### Minimum direct gap, mean nearest-neighbour distance and electron affinity for films with (010) faces

The minimum direct gap, mean nearest-neighbour distance and electron affinity of 6 films with (010) faces were calculated with r2SCAN in VASP 6.6.1 and are listed below.

| crystal | crystal structure | film | minimum direct gap (eV) | mean nearest-neighbour distance (Å) | electron affinity (eV) |
|---|---|---|---|---|---|
| ZrHfO4(010) | Pmmn | 5.4 Å | 3.01 | 2.063 | 1.939 |
| CaCl2(010) | Pnnm | 6.5 Å | 6.12 | 2.671 | 2.042 |
| BeCd4Te3Se2(010) | Cm | 8.6 Å | 2.02 | 2.534 | 3.766 |
| Cu2GeS3(010) | Cc | 11.2 Å | 0.74 | 2.228 | 4.431 |
| Ga3InAs2P2(010) | Cm | 6.0 Å | 0.91 | 2.386 | 4.723 |
| AlGa2As2P(010) | Imm2 | 5.9 Å | 0.91 | 2.396 | 4.912 |

The minimum direct gap tends to be smaller where the electron affinity is larger. Counterexample: AlGa2As2P(010) and Cu2GeS3(010). Electron affinity: 4.912 eV and 4.431 eV. Minimum direct gap: 0.91 eV and 0.74 eV. So AlGa2As2P(010) has the larger electron affinity and yet the larger minimum direct gap. AlGa2As2P(010) has the largest electron affinity in the table, 4.912 eV, and ZrHfO4(010) the smallest, 1.939 eV.